For this sheet I ran GFN1-xTB calculations in tblite on 11 point defects in crystals that contain germanium. The table gives the resulting change in volume per atom and distance to the site's neighbours.

\begin{tabular}{lrrrr}
\hline
crystal & crystal structure & defect & change in volume (\%) & mean distance to neighbours (Å) \\
\hline
Si5Ge6Sn & P3m1 & 16.7\% C & -9.517 & 2.22 \\
Si7GeSn2 & Cm & 14.3\% B & -9.081 & 2.19 \\
SiGe & zinc blende & O-doped, cell of 32 atoms & -3.285 & 2.48 \\
Si4Ge3Sn3 & Imm2 & 12.5\% Ga & -2.758 & 2.60 \\
SiGe6 & R3m & B-doped, cell of 42 atoms & -2.103 & 2.24 \\
Si6GeSn5 & P3m1 & Sb-doped, cell of 36 atoms & -0.497 & 2.65 \\
GeC & P3m1 & N-doped, cell of 40 atoms & 1.173 & 2.10 \\
GeSn & zinc blende & 25\% As & 1.240 & 2.67 \\
Ge3Sn2 & Cm & 8.33\% Sb & 1.612 & 2.81 \\
Si9Ge5 & R3m & 11.1\% Sb & 2.099 & 2.75 \\
Si4Ge3Sn & Pm & 16.7\% Bi & 2.968 & 2.68 \\
\hline
\end{tabular}

Among these crystals, the change in volume per atom of Si4Ge3Sn with 16.7% Bi is largest, at 2.968 %, while that of Si5Ge6Sn with 16.7% C is smallest, at -9.517 %. In most cases, the crystal with the larger distance to the site's neighbours also has the larger change in volume per atom. One counterexample is O-doped SiGe compared with N-doped GeC. Its distance to the site's neighbours is larger (2.48 Å versus 2.10 Å), while its change in volume per atom is smaller (-3.285 % versus 1.173 %). Split into two groups, the table gives a mean change in volume per atom of -2.772 % for the 8 crystals that contain silicon and 1.342 % for all others.